# Calculated values of ionisation energy, electron affinity, band gap and energy above the bulk for a set of sheets that contain sulfur

Here you will find 10 sheets that contain sulfur together with their ionisation energy, electron affinity, band gap and energy above the bulk. Every value comes from a rev-vdW-DF2 calculation run in Quantum ESPRESSO 7.5.

```
crystal            form  ionisation energy (eV)  electron affinity (eV)  band gap (eV)  energy above the bulk (J/m²)
TiS2           2 layers                   6.686                     6.3          0.401                         0.375
HfS2           4 layers                   6.551                     6.2          0.386                         0.301
ZrS2           4 layers                   6.521                     5.6          0.932                         0.343
GeSnSe2S2  single layer                   6.006                     5.8          0.174                         0.281
SnPS3          2 layers                   5.914                     4.3          1.602                         0.259
Ga2SeS         2 layers                   5.876                     4.3          1.617                         0.255
PtS2           4 layers                   5.691                     5.2          0.526                         0.408
WS2            5 layers                   5.364                     4.3          1.064                         0.393
Pt3Se4S2       2 layers                   5.358                     4.9          0.467                         0.383
PdS2           3 layers                   5.219                     4.8          0.414                         0.435
```

There is a general trend in the table for the ionisation energy to be higher where the electron affinity is larger. The trend does not hold for Pt3Se4S2 and SnPS3. Pt3Se4S2 has a larger electron affinity than SnPS3 (4.9 eV and 4.3 eV). Its ionisation energy of 5.358 eV is still lower than the 5.914 eV of SnPS3. If you sort by ionisation energy, TiS2 comes out on top with 6.686 eV, while PdS2 sits at the bottom with 5.219 eV.